### Surface energy, band gap and work function for films that contain sodium

We calculated the surface energy, band gap and work function of 10 films that contain sodium with PBEsol, using VASP 6.6.1. The values are collected below.

| crystal | crystal structure | film | surface energy (J/m²) | band gap (eV) | work function (eV) |
|---|---|---|---|---|---|
| NaLiTi2O4(010) | C2/m | 7.3 Å | 1.4 | 0.0 | 2.143 |
| NaSi2(001) | P4_132 | 8.0 Å | 0.6 | 0.0 | 2.970 |
| NaCd(010) | Pmmn | 7.8 Å | 0.3 | 0.0 | 2.972 |
| Na4IrO4(001) | I4/m | 4.7 Å | 0.5 | 0.0 | 3.108 |
| NaPb(110) | P4/mmm | 11.9 Å | 0.4 | 0.0 | 3.183 |
| NaAlSi(100) | P4/nmm | 16.4 Å | 0.7 | 0.0 | 3.405 |
| NaLaZn2Ag2(010) | Cm | 9.3 Å | 0.9 | 0.0 | 3.482 |
| Na3Bi(110) | Fm-3m | 13.4 Å | 0.4 | 0.0 | 3.490 |
| NaRhO2(11-20) | R-3m | 9.4 Å | 1.9 | 0.0 | 3.653 |
| NaO2(010) | Pnnm | 13.9 Å | 0.4 | 0.0 | 4.791 |

In this set, the work function does not follow the surface energy in any clear way.